The following table gives calculated values for the surface energy and mean nearest-neighbour distance of 8 films with (100) faces. The calculations were carried out in SevenNet 0.13.0 with SevenNet-l3i5.

| crystal | crystal structure | film | surface energy (J/m²) | mean nearest-neighbour distance (Å) |
|---|---|---|---|---|
| NbAs2(100) | C2/m | 12.2 Å | 1.29 | 2.6447 |
| HfSi(100) | Pnma | 13.8 Å | 2.25 | 2.5802 |
| VWMoSi6(100) | Fmm2 | 6.8 Å | 1.65 | 2.5456 |
| Ni3Pd(100) | Pmmn | 6.3 Å | 1.60 | 2.5014 |
| BaNi2AsP(100) | I4mm | 5.9 Å | 0.81 | 2.4324 |
| NiRhAs(100) | P4/nmm | 5.3 Å | 1.19 | 2.3807 |
| TaInS2O2(100) | Cmmm | 13.5 Å | 0.69 | 2.1208 |
| SiO2(100) | I4_1/amd | 3.5 Å | 0.76 | 1.7013 |

In most cases, a crystal whose mean nearest-neighbour distance is larger also has a surface energy that is higher. The tendency does not hold for every pair. Compare NbAs2(100) and VWMoSi6(100): NbAs2(100) has the larger mean nearest-neighbour distance (2.6447 Å against 2.5456 Å), while its surface energy is lower (1.29 J/m² against 1.65 J/m²). Of the crystals in the table, HfSi(100) has the highest surface energy, 2.25 J/m², and TaInS2O2(100) has the lowest, 0.69 J/m².